Table of work function and surface energy, films that contain tantalum

Calculations with LDA in VASP 6.6.1 gave the work function and surface energy shown here. The set covers 11 films that contain tantalum.

```
crystal	crystal structure	film	work function (eV)	surface energy (J/m²)
TaPbS2(11-20)	P6_3/mmc	8.2 Å	4.218	1.4
Ta2NbAl9(100)	C2/m	6.8 Å	4.626	1.9
TaV2W3(010)	Cmmm	4.4 Å	4.887	3.2
Ta2Ni(101)	I4/mcm	9.4 Å	4.529	3.1
HfTaC2(11-20)	R-3m	9.5 Å	4.040	4.0
Hf2Ta3(100)	C2/m	20.7 Å	3.628	2.1
TaNbSb2(100)	Imm2	7.3 Å	4.649	2.0
TaW3(110)	Fm-3m	9.0 Å	4.954	3.5
Ta2NbN3(010)	Ima2	4.5 Å	4.633	3.8
Ta2NbCN2(010)	Amm2	9.1 Å	4.724	3.8
TiTaNbMo3(010)	Cmm2	6.8 Å	4.929	2.8
```

Of all entries, HfTaC2(11-20) shows the highest surface energy, 4.0 J/m². At the other end is TaPbS2(11-20), with 1.4 J/m². Plotted against the work function, the surface energy shows no clear pattern. Work function: 4.649 eV for TaNbSb2(100), 4.633 eV for Ta2NbN3(010). Surface energy: 2.0 J/m² and 3.8 J/m². Close in the first, clearly apart in the second.